For 15 crystals of two elements I calculated the Fermi velocities with MS2, using GPAW, and the following table sets out the results. For the structures I relied on a prior relaxation with PBE, a separate method from the one behind these numbers. Unlike the other values, the mean atomic mass follows from the chemical formula and not from the calculations.

| crystal | mean Fermi velocity (×10⁵ m/s) | mean atomic mass (u) |
|---|---|---|
| Al2Pd (antifluorite) | 10.67 | 53 |
| WGe2 (I4/mmm) | 4.58 | 110 |
| Cu3Pt (Pmmm) | 6.84 | 96 |
| VP (NiAs type) | 2.44 | 41 |
| FeS (NiAs type) | 2.28 | 44 |
| CaHg (CsCl type) | 8.29 | 120 |
| NaGe (Fd-3m) | 6.37 | 48 |
| NiW3 (Cu3Au type) | 5.22 | 153 |
| CuPt (R-3m) | 7.09 | 129 |
| GaSe (NiAs type) | 8.12 | 74 |
| YAu2 (I4/mmm) | 6.44 | 161 |
| NbW3 (Cu3Au type) | 3.42 | 161 |
| NaTl (Fd-3m) | 6.76 | 114 |
| Al2Pb (Immm) | 12.38 | 87 |
| TaN (rock salt) | 10.12 | 97 |

At one end of the range in Fermi velocity stands Al2Pb with 12.38 ×10⁵ m/s, at the other FeS with 2.28 ×10⁵ m/s. Here Fermi velocity and mean atomic mass do not follow each other in any obvious way.

For NaGe and YAu2 the Fermi velocity is nearly the same, 6.37 ×10⁵ m/s and 6.44 ×10⁵ m/s, whereas the mean atomic mass is clearly different, 48 u and 161 u. If I average the Fermi velocity over the 3 crystals that contain tungsten, I get 4.41 ×10⁵ m/s. For the rest the mean is 7.32 ×10⁵ m/s.